For 9 crystals of space group P4/mmm I calculated mean nearest-neighbour distance, density and formation energy with PBE+D3(BJ). The runs were done in VASP 6.6.1, and the results are in the table. Mean atomic mass comes from the formula alone, not from the calculations.

```
crystal     mean nearest-neighbour distance (Å)  density (g/cm³)  mean atomic mass (u)  formation energy (eV/atom)
CdCuO2                                    2.070             7.41                    52                       -0.71
GaAgO2                                    2.077             6.75                    52                       -0.71
CuI2                                      2.593             4.70                   106                       -0.08
LiCuF2                                    2.107             4.28                    27                       -1.79
MnI2                                      2.727             4.05                   103                       -0.29
KCuF2                                     2.456             3.82                    35                       -1.61
Rb3HI2                                    3.268             2.99                    85                       -1.12
K3HI2                                     3.089             2.48                    62                       -1.12
Rb2CaH2Cl2                                2.677             2.42                    41                       -1.34
```

Mean nearest-neighbour distance ranges from 2.070 Å for CdCuO2 to 3.268 Å for Rb3HI2. As mean nearest-neighbour distance goes up, density mostly goes down: entries with a larger mean nearest-neighbour distance usually show a lower density. Rb3HI2 and Rb2CaH2Cl2 do not fit the tendency. The mean nearest-neighbour distance of Rb3HI2 is larger (3.268 Å against 2.677 Å), while its density is higher (2.99 g/cm³ against 2.42 g/cm³). The mean nearest-neighbour distance of GaAgO2 (2.077 Å) is close to that of LiCuF2 (2.107 Å). Their density values, 6.75 g/cm³ and 4.28 g/cm³, are not.